Calculated bulk modulus, Poisson's ratio and Young's modulus of crystals of space group C2/m

Collected here are the bulk modulus, Poisson's ratio and Young's modulus of 8 crystals of space group C2/m. None of the values is taken from experiment, since each was obtained in a CHGNet 0.3.0 calculation with the chgnet package.

```json
[
  {"crystal": "Lu2Si2O7", "bulk modulus (GPa)": 145.4, "Poisson's ratio": 0.325, "Young's modulus (GPa)": 152.4},
  {"crystal": "Y2Si2O7", "bulk modulus (GPa)": 135.4, "Poisson's ratio": 0.334, "Young's modulus (GPa)": 134.8},
  {"crystal": "Mn4ZnO8", "bulk modulus (GPa)": 69.2, "Poisson's ratio": 0.347, "Young's modulus (GPa)": 63.5},
  {"crystal": "Al3WMo2O12", "bulk modulus (GPa)": 155.7, "Poisson's ratio": 0.317, "Young's modulus (GPa)": 171.2},
  {"crystal": "Sc2Si2O7", "bulk modulus (GPa)": 144.3, "Poisson's ratio": 0.331, "Young's modulus (GPa)": 146.4},
  {"crystal": "Ti2TaNbO8", "bulk modulus (GPa)": 175.6, "Poisson's ratio": 0.382, "Young's modulus (GPa)": 124.6},
  {"crystal": "TaV3O8", "bulk modulus (GPa)": 198.8, "Poisson's ratio": 0.367, "Young's modulus (GPa)": 158.2},
  {"crystal": "CaFeBrO2", "bulk modulus (GPa)": 48.5, "Poisson's ratio": 0.343, "Young's modulus (GPa)": 45.8}
]
```

Crystals with a higher Young's modulus tend to have a higher bulk modulus as well, although the trend is not strict. Not all crystals follow the trend, as Lu2Si2O7 and Ti2TaNbO8 show. The Young's modulus is higher for Lu2Si2O7 (152.4 GPa versus 124.6 GPa), but the bulk modulus of Lu2Si2O7, 145.4 GPa, is lower than that of Ti2TaNbO8, 175.6 GPa. Of all the crystals listed, TaV3O8 shows the highest bulk modulus (198.8 GPa) and CaFeBrO2 the lowest (48.5 GPa).